## Density of states near the Fermi level and maximum zone-centre phonon frequency without LO shift across a set of crystals that contain selenium

Using the unnamed code with rVV10, the density of states near the Fermi level and maximum zone-centre phonon frequency without LO shift were calculated for 15 crystals that contain selenium, and the results are gathered in the table.

| crystal | structure | DOS within 0.2 eV of the Fermi level (states/eV per atom) | max. phonon at Γ, no LO shift (cm⁻¹) |
|---|---|---|---|
| CoCuSe2 | P-4m2 | 1.1 | 238.09 |
| NbSe2 | R3m | 1.0 | 265.82 |
| CdGeSe3 | R3m | 0.7 | 197.72 |
| Nb3SeS5 | R3 | 0.6 | 367.09 |
| ZrSe2 | R3m | 0.6 | 232.94 |
| Hg2SeS | R-3m | 0.5 | 173.12 |
| WMoSe6 | Amm2 | 0.5 | 333.69 |
| Hg2SeS | P4/mmm | 0.5 | 188.95 |
| TaSnSe2S2 | P-3m1 | 0.4 | 336.72 |
| Ga2TeSe2 | R3m | 0.3 | 210.52 |
| VSe2 | P6_3/mmc | 0.3 | 319.10 |
| AlBSeC | P3m1 | 0.3 | 956.02 |
| HfTi2Se6 | P-31m | 0.3 | 256.55 |
| ZnGeSe2 | P4mm | 0.3 | 199.09 |
| PtSnSe4 | P-3m1 | 0.2 | 224.42 |

Among these crystals, AlBSeC has the highest maximum zone-centre phonon frequency without LO shift at 956.02 cm⁻¹, while Hg2SeS (R-3m) has the lowest at 173.12 cm⁻¹. No obvious connection between the maximum zone-centre phonon frequency without LO shift and the density of states near the Fermi level emerges from these values. With a maximum zone-centre phonon frequency without LO shift of 197.72 cm⁻¹ for CdGeSe3 and 199.09 cm⁻¹ for ZnGeSe2, the two are almost alike in this respect, but their density of states near the Fermi level is quite different: 0.7 states/eV per atom against 0.3 states/eV per atom.